Data set of point defects in crystals that contain yttrium with defect formation energy and maximum shift of a host atom

This table lists 8 point defects in crystals that contain yttrium with their defect formation energy and maximum shift of a host atom. All values were calculated with MACE-MPA-0 in MACE 0.3.16.

```
crystal     crystal structure                                             defect  defect formation energy (eV)  max. shift of a host atom (Å)
Y2AlSi2                  Immm                 Al-on-Y antisite, cell of 35 atoms                         2.623                           0.08
LiYAlSi2                 Imm2                       Li vacancy, cell of 34 atoms                         1.346                           0.07
YCoIrSi2                I-4m2                 Y-on-Co antisite, cell of 25 atoms                         2.569                           0.29
YSc2In2N5                 R3m   Y-on-In antisite (site 1 of 2), cell of 30 atoms                        -4.138                           0.07
Y2TaNbO8                   C2                  Nb interstitial, cell of 25 atoms                         3.985                           0.33
Y2ScInN4               I4/mmm                   Y interstitial, cell of 33 atoms                         6.430                           1.00
La2Lu2Y2O9               P3m1  Lu-on-La antisite (site 2 of 2), cell of 45 atoms                        -0.676                           0.14
YScO3                    C2/m                       Sc vacancy, cell of 29 atoms                        10.351                           1.03
```

- At the top end of the defect formation energy range stands the Sc vacancy in YScO3 with 10.351 eV. The bottom end is the Y-on-In antisite in YSc2In2N5 with -4.138 eV.
- As a tendency, maximum shift of a host atom and defect formation energy rise together. Entries with a larger maximum shift of a host atom generally show a higher defect formation energy.
- One exception is the Y-on-Co antisite in YCoIrSi2: its maximum shift of a host atom is larger than that of the Al-on-Y antisite in Y2AlSi2 (0.29 Å against 0.08 Å), yet its defect formation energy is lower, at 2.569 eV against 2.623 eV.

Neutral defects only are considered here. Their energies count atoms as exchanged with the pure elements.